### Table of ionisation energy, band gap and electron affinity for films with (10-10) faces

The following 11 films with (10-10) faces were calculated with HSE06@PBE. The program was GPAW. The table shows their ionisation energy, band gap and electron affinity. The structures used here come from an earlier relaxation with r2SCAN.

| crystal | crystal structure | film | ionisation energy (eV) | band gap (eV) | electron affinity (eV) |
|---|---|---|---|---|---|
| Mg2SnS3(10-10) | P-3m1 | 16.4 Å | 4.390 | 1.465 | 2.9 |
| SiGe(10-10) | P6_3mc | 10.2 Å, H-capped | 4.739 | 1.383 | 3.4 |
| NaLaTe2(10-10) | R-3m | 5.3 Å | 4.923 | 1.695 | 3.2 |
| GaP(10-10) | wurtzite | 10.0 Å | 5.667 | 2.113 | 3.6 |
| ZnTe(10-10) | P6_3mc | 7.4 Å | 5.681 | 2.254 | 3.4 |
| SiC(10-10) | wurtzite | 5.3 Å, H-capped | 5.684 | 4.476 | 1.2 |
| GaAs(10-10) | wurtzite | 3.4 Å | 5.715 | 2.452 | 3.3 |
| CdS(10-10) | NiAs type | 6.6 Å | 6.208 | 1.554 | 4.7 |
| MgTe(10-10) | wurtzite | 15.8 Å | 6.272 | 3.221 | 3.1 |
| BeS(10-10) | wurtzite | 14.8 Å | 6.993 | 4.559 | 2.4 |
| AlInO3(10-10) | P6_3/mmc | 5.7 Å | 7.220 | 3.157 | 4.1 |

At the top of the range lies BeS(10-10), with a band gap of 4.559 eV. At the bottom lies SiGe(10-10), with 1.383 eV. On the whole, the ionisation energy is higher where the band gap is larger. This is a tendency, not a law. Not every pair follows this. ZnTe(10-10) has a band gap of 2.254 eV, and CdS(10-10) one of 1.554 eV. The ionisation energy of ZnTe(10-10) is lower, however, at 5.681 eV compared with 6.208 eV. A similar band gap does not imply a similar ionisation energy. For SiC(10-10) the values are 4.476 eV and 5.684 eV. For BeS(10-10) they are 4.559 eV and 6.993 eV.